## Calculated net spin moment per atom, ionisation energy and band gap of sheets that contain chromium

Below are the net spin moment per atom, ionisation energy and band gap of 8 sheets that contain chromium, each obtained from an HSE06 calculation in VASP 6.6.1. Before these calculations, each structure was relaxed with PBEsol.

| crystal | net moment per atom (μB) | ionisation energy (eV) | band gap (eV) |
|---|---|---|---|
| CrAlBr6 | 0.375 | 7.7 | 3.33 |
| Cr3CoS4Br4 | 0.750 | 6.6 | 1.04 |
| CrFeBr6 | 0.250 | 7.5 | 2.46 |
| CrGaS2I2 | 0.500 | 6.3 | 1.59 |
| CrIO | 1.000 | 5.7 | 1.82 |
| CrSBr | 1.000 | 6.9 | 2.01 |
| CrSnTe3 | 0.600 | 5.1 | 0.86 |
| CrOF | 1.000 | 8.4 | 4.10 |

Sorting by the net spin moment per atom gives no recognizable order in the ionisation energy.